Given below: density of states near the Fermi level and mean nearest-neighbour distance of 6 films with (001) faces that contain palladium. All values were calculated with PBEsol, using the unnamed code.

```
crystal,crystal structure,film,DOS within 0.2 eV of the Fermi level (states/eV per atom),mean nearest-neighbour distance (Å)
Co2PdRuSi4(001),–,"9 Å, Pd at the surface",0.638,2.3386
PdSi(001),Pnma,12.2 Å,0.400,2.4183
V8Ni5Pd5(001),–,"7 Å, Ni at the surface",1.108,2.4562
V4Pd5(001),–,"7 Å, Pd at the surface",1.103,2.5090
Ni4Pd2Pt3(001),–,"12 Å, Pd at the surface",1.548,2.5627
Pd(001),fcc,9.7 Å,2.039,2.7213
```

- Mean nearest-neighbour distance: maximum 2.7213 Å (Pd(001)), minimum 2.3386 Å (Co2PdRuSi4(001)).
- Crystals with a higher density of states near the Fermi level mostly have a larger mean nearest-neighbour distance as well.
- An exception: the density of states near the Fermi level of Co2PdRuSi4(001) is higher than that of PdSi(001) (0.638 states/eV per atom against 0.400 states/eV per atom), but its mean nearest-neighbour distance is smaller (2.3386 Å against 2.4183 Å).